This table holds calculated volume per atom and density for 16 elemental crystals. The method is PBE0, and the program is VASP 6.6.1.

```
crystal  structure  volume per atom (Å³)  density (g/cm³)
In             hcp                 26.50             7.20
Cs             bcc                122.48             1.80
Sb             fcc                 26.11             7.74
Si             P-1                 14.28             3.27
Sb           Pm-3m                 27.80             7.27
Hf             fcc                 22.28            13.30
C          diamond                  5.57             3.58
Zr             bcc                 22.49             6.74
Mg             hcp                 22.55             1.79
Sr             fcc                 57.45             2.53
Si        P6_3/mmc                 20.07             2.32
Sb             bcc                 25.07             8.06
Sb          I4/mmm                 26.11             7.74
Au             bcc                 17.65            18.53
C             R-3m                 10.05             1.99
Al             hcp                 16.68             2.69
```

The density ranges from 1.79 g/cm³ for Mg up to 18.53 g/cm³ for Au. Between the volume per atom and the density there is no clear pattern here. To get the density, divide the mean atomic mass by the volume per atom. In u and Å³, the factor 1.6605 turns this into g/cm³. Hf (volume per atom 22.28 Å³) and Mg (volume per atom 22.55 Å³) are nearly level in volume per atom. In density they differ clearly, 13.30 g/cm³ against 1.79 g/cm³.